# Crystals with the zinc-blende structure, calculated minimum direct gaps

Calculated values (LDA (VWN), FLEUR) of the minimum direct gaps are listed for 15 crystals with the zinc-blende structure. All structures were first relaxed with PBE. No calculation is needed for the mean atomic mass, which follows from the formula.

| crystal | mean atomic mass (u) | minimum direct gap (eV) |
|---|---|---|
| BeO | 13 | 7.4 |
| SiC | 20 | 4.5 |
| BeS | 21 | 5.4 |
| GaN | 42 | 1.6 |
| GeC | 42 | 3.2 |
| BAs | 43 | 3.2 |
| BeSe | 44 | 4.0 |
| TiGe | 60 | 0.2 |
| SnC | 65 | 0.6 |
| BSb | 66 | 2.5 |
| BeTe | 68 | 3.6 |
| InP | 73 | 0.2 |
| MgTe | 76 | 2.1 |
| ZnTe | 96 | 0.8 |
| CdTe | 120 | 0.3 |

In the series BeO 7.4 eV, BeS 5.4 eV, BeSe 4.0 eV, BeTe 3.6 eV, one element moves down its group, and the minimum direct gap falls at each step. The mean atomic mass tends to be lower where the minimum direct gap is larger.

Counterexample: BeTe and GaN. Minimum direct gap: 3.6 eV and 1.6 eV. Mean atomic mass: 68 u and 42 u. So BeTe has the larger minimum direct gap and yet the higher mean atomic mass. Another exception follows from the values. Minimum direct gap: MgTe 2.1 eV, TiGe 0.2 eV. Mean atomic mass: MgTe 76 u, TiGe 60 u. Thus MgTe has the larger minimum direct gap of the two, while its mean atomic mass is higher. The 4 crystals that contain beryllium have a mean minimum direct gap of 5.1 eV, the others one of 1.7 eV.